## Films that contain nitrogen compared by minimum direct gap, ionisation energy and electron affinity

This table gathers the minimum direct gap, ionisation energy and electron affinity of 14 films that contain nitrogen, all computed at the RPBE level with SIESTA. The atomic positions and cell shapes come from a prior relaxation at the PBEsol level.

\begin{tabular}{lrrrrr}
\hline
crystal & crystal structure & film & minimum direct gap (eV) & ionisation energy (eV) & electron affinity (eV) \\
\hline
BN(110) & zinc blende & 19.1 Å & 3.0 & 6.6 & 4.01 \\
Sn3N4(0001) & P6\_3/m & 3.4 Å & 1.5 & 5.8 & 4.36 \\
ZnGeN2(010) & P2\_1/c & 15.9 Å & 1.7 & 5.6 & 3.95 \\
AlN(110) & zinc blende & 10.8 Å & 2.7 & 5.4 & 2.78 \\
GeSn2N4(010) & P2\_1/m & 8.3 Å & 0.2 & 5.4 & 5.22 \\
Al5AsP2N2(11-20) & R3m & 3.6 Å & 1.9 & 5.2 & 3.41 \\
GaInN2(100) & Pmn2\_1 & 6.7 Å & 1.1 & 5.2 & 4.11 \\
In4AsP2N(11-20) & R3m & 4.0 Å & 1.8 & 5.2 & 3.36 \\
Ta3N5(001) & Cmcm & 5.1 Å & 0.8 & 4.7 & 4.00 \\
MgGeN2(11-20) & P3m1 & 6.4 Å & 1.1 & 4.7 & 3.56 \\
Sc2AlN3(010) & C2/c & 9.3 Å & 1.2 & 3.7 & 2.86 \\
YSc2InN4(100) & I-4m2 & 4.6 Å & 1.1 & 3.1 & 2.01 \\
ScN(110) & rock salt & 6.3 Å & 1.1 & 2.9 & 1.97 \\
YScN2(010) & C2/m & 5.0 Å & 0.3 & 2.4 & 2.19 \\
\hline
\end{tabular}

As a rule, though not without exceptions, the ionisation energy rises with the electron affinity. The trend fails for Ta3N5(001) against AlN(110): Ta3N5(001) leads in electron affinity (4.00 eV against 2.78 eV), but its ionisation energy is lower (4.7 eV against 5.4 eV).